### Defect formation energy and maximum shift of a host atom of point defects in crystals that contain sulfur

The table lists 18 point defects in crystals that contain sulfur. For each crystal it gives the defect formation energy and maximum shift of a host atom. All values were calculated with SevenNet-l3i5+D3(BJ) in SevenNet.

```
crystal,crystal structure,defect,defect formation energy (eV),max. shift of a host atom (Å)
ZrSnS4,P-3m1,"S-on-Sn antisite, cell of 24 atoms",3.5,0.1
LiScS2,P3m1,"Li vacancy (3-fold site), cell of 35 atoms",3.5,0.2
Al4TeSeS2,P3m1,"Al vacancy (site 2 of 4), cell of 31 atoms",3.5,0.5
WMoTeS3,P3m1,"S vacancy (site 2 of 3), cell of 23 atoms",3.2,0.1
W3Se2S4,P3m1,"Se interstitial, cell of 37 atoms",2.9,1.6
SnS2,CdI2 type,"Sn interstitial, cell of 28 atoms",2.5,0.3
W3MoTe4S4,P3m1,"W vacancy (site 2 of 3), cell of 35 atoms",2.3,0.3
Sb4Se3S3,P2_1/m,"Sb vacancy (next to 5 S and 1 Se), cell of 39 atoms",1.8,0.3
Sn4SeS7,Cm,"S vacancy (site 3 of 7), cell of 23 atoms",1.7,0.6
ZnIn2S4,R3m,"S vacancy (next to 4 In), cell of 27 atoms",1.6,1.2
GaInSeS,P-6m2,"In-on-Ga antisite, cell of 32 atoms",0.3,0.2
GaInS2,P-6m2,"In-on-Ga antisite, cell of 32 atoms",0.1,0.1
Ga2In2Se3S,P3m1,"Se-on-S antisite, cell of 32 atoms",0.1,0.1
Cd4Hg2Se3S3,P3m1,"Se-on-S antisite (next to 1 Cd and 3 Hg), cell of 36 atoms",0.1,0.1
BaPt2S3,P4_12_12,"Li interstitial, cell of 25 atoms",-0.9,0.5
In6Se5S,Cm,"Li interstitial, cell of 37 atoms",-1.6,0.2
SnSeS,P3m1,"F interstitial, cell of 28 atoms",-1.8,2.0
GaS,P6_3/mmc,"Li interstitial, cell of 33 atoms",-1.9,0.1
```

In this table, the maximum shift of a host atom and the defect formation energy show no clear relation. Consider the 3 crystals that contain tellurium. On average their defect formation energy is 3.0 eV. The other crystals average 0.8 eV. Each defect is neutral. Its energy assumes that atoms come from or go to the pure elements.